## Mean nearest-neighbour distance and band gap calculated for crystals of space group P-1

For this part of the report, 8 crystals of space group P-1 were calculated with PBEsol in the unnamed code, and their mean nearest-neighbour distance and band gap are given in the table.

```
crystal	mean nearest-neighbour distance (Å)	band gap (eV)
Li4SeSO8	1.6715	4.4
TaVO5	1.7945	1.7
TiCuF6	1.8735	0.0
MgSn3O4	2.0924	1.0
TaVS5	2.2540	0.0
TaVSe5	2.4336	0.0
FeRh2Te4	2.6059	0.0
CaCuAuSn2	2.7163	0.0
```

Crystals with a larger band gap tended to have a smaller mean nearest-neighbour distance. This did not hold for MgSn3O4 and TiCuF6. The band gap of MgSn3O4 was larger, 1.0 eV against 0.0 eV, yet its mean nearest-neighbour distance was larger, 2.0924 Å against 1.8735 Å. CaCuAuSn2 had the largest mean nearest-neighbour distance of all the crystals, 2.7163 Å, whereas the mean nearest-neighbour distance of Li4SeSO8 was the smallest, 1.6715 Å. The mean nearest-neighbour distance increased steadily along the series TaVO5 1.7945 Å, TaVS5 2.2540 Å, TaVSe5 2.4336 Å, in which one element moved down its group.

The band gaps from PBEsol were likely smaller than measured ones, since this is usually the case for PBEsol.